### Fermi velocity and mean nearest-neighbour distance of crystals that contain tellurium

I calculated the Fermi velocity and mean nearest-neighbour distance of 9 crystals that contain tellurium with PBE+D3(BJ) in Quantum ESPRESSO 7.5, and the results are in the table below. The mean atomic mass column does not come from the calculations but from the chemical formula.

| crystal | structure | mean Fermi velocity (×10⁵ m/s) | mean atomic mass (u) | mean nearest-neighbour distance (Å) |
|---|---|---|---|---|
| SbTe | rock salt | 13.4 | 125 | 3.12 |
| InTe | rock salt | 10.0 | 121 | 3.09 |
| NaSbTe2 | P4/mmm | 3.5 | 100 | 3.05 |
| SbTe | P6_3/mmc | 5.2 | 125 | 3.04 |
| CdTe | rock salt | 5.7 | 120 | 3.01 |
| AlAgTe2 | Amm2 | 9.1 | 98 | 2.77 |
| SiTe2 | CdI2 type | 5.6 | 94 | 2.71 |
| LiAlTe2 | Amm2 | 6.6 | 72 | 2.71 |
| AlCuTe2 | Amm2 | 8.7 | 86 | 2.68 |

SbTe (rock salt) has the highest Fermi velocity in the table, 13.4 ×10⁵ m/s, and NaSbTe2 the lowest, 3.5 ×10⁵ m/s. Knowing the Fermi velocity of one of these crystals doesn't tell you much about its mean nearest-neighbour distance.